## Calculated band gaps across crystals of space group P3m1

For 12 crystals of space group P3m1, we calculate the band gaps with HSE06, running the calculations in VASP, and collect the results in the table below. Before these calculations, PBE relaxes the crystal structures. Unlike the other columns, the mean atomic mass needs no calculation beyond the formula itself. These calculations do not show whether all of these crystals can actually be made, and some of them exist only on paper.

```
crystal	band gap (eV)	mean atomic mass (u)
MgZn2GeO4	2.0	36.5
SiGe15	0.4	69.8
Al3SbAsP	1.2	51.4
In6AsP5	0.9	76.6
CdPbTe2	1.4	143.7
ZnHg2Te2S	0.0	125.6
Mg2HgTe2S	1.0	89.4
Na2CuBr2Cl	3.2	50.8
LiInTe2	0.6	94.2
YAl3B2N6	3.4	23.0
Mg2PCl	2.6	28.8
LaAgTeO	0.4	97.6
```

Crystals with a larger band gap mostly have a lower mean atomic mass. Compare CdPbTe2 with SiGe15. The band gap is larger for CdPbTe2, 1.4 eV against 0.4 eV, and still the mean atomic mass of CdPbTe2 is higher: 143.7 u against 69.8 u. Among the crystals, 5 contain tellurium. Their mean band gap is 0.7 eV, against 2.0 eV for all the others.